## Drude plasma energy, density of states near the Fermi level and mean nearest-neighbour distance across crystals that contain aluminium

Using the unnamed code with PBEsol, we obtained the Drude plasma energy, density of states near the Fermi level and mean nearest-neighbour distance of 9 crystals that contain aluminium, listed in the table below.

```
crystal,Drude plasma energy (eV),DOS within 0.2 eV of the Fermi level (states/eV per atom),mean nearest-neighbour distance (Å)
Al3Ag (Cmmm),9.576,0.355,2.827
AlPt (CsCl type),8.056,0.331,2.650
Al4CuPt (I422),6.812,0.383,2.560
Al5Ru (Pmmm),6.677,0.402,2.609
AlMoC2 (P-6m2),5.817,0.234,2.010
ZrAlCuAg (P4mm),5.034,0.628,2.665
V2Al (I4/mmm),4.029,0.895,2.547
Ti2Al (P6_3/mmc),3.291,1.127,2.649
Ti2AlCu (P3m1),2.842,0.563,2.654
```

The density of states near the Fermi level and the Drude plasma energy tend to move in opposite directions. Where the density of states near the Fermi level is higher, the Drude plasma energy is mostly lower. Al3Ag and AlMoC2 go against this tendency. Al3Ag has the higher density of states near the Fermi level (0.355 states/eV per atom against 0.234 states/eV per atom), yet its Drude plasma energy, 9.576 eV, is higher than that of AlMoC2, 5.817 eV. The comparison of V2Al with Ti2AlCu gives one more exception. With 0.895 states/eV per atom, the density of states near the Fermi level of V2Al is higher than the 0.563 states/eV per atom of Ti2AlCu, but the Drude plasma energy of V2Al is higher, 4.029 eV against 2.842 eV. The density of states near the Fermi level spans from 0.234 states/eV per atom for AlMoC2 to 1.127 states/eV per atom for Ti2Al.